Computed mean nearest-neighbour distance and density for crystals of space group Fmmm

Calculated values of the mean nearest-neighbour distance and density are reported for 10 crystals of space group Fmmm. UPET 0.3.1 was used throughout, with PET-MAD-S 1.6 as the method. The mean atomic mass was obtained from the formula and not from the calculations.

```
crystal    mean nearest-neighbour distance (Å)  density (g/cm³)  mean atomic mass (u)
Ti3W4                                   2.7277            12.80                125.57
Ga2TeS                                  2.6147             4.84                 74.78
CaSbBr                                  2.9359             4.60                 80.58
CaSbCl                                  2.8268             4.01                 65.76
WMo4                                    2.7378            11.89                113.53
V2F                                     1.9065             5.54                 40.29
W2S3O3                                  2.0678             5.65                 63.98
CaSbI                                   3.0547             4.84                 96.25
In2H2ClF3                               2.0324             3.75                 40.51
Ga2TeSe                                 2.6923             5.37                 86.50
```

On the whole, crystals with a higher mean atomic mass are found to have a larger mean nearest-neighbour distance. This tendency does not hold for Ti3W4 and CaSbBr. Although Ti3W4 has the higher mean atomic mass of the two (125.57 u against 80.58 u), its mean nearest-neighbour distance, 2.7277 Å, is smaller than that of CaSbBr, 2.9359 Å.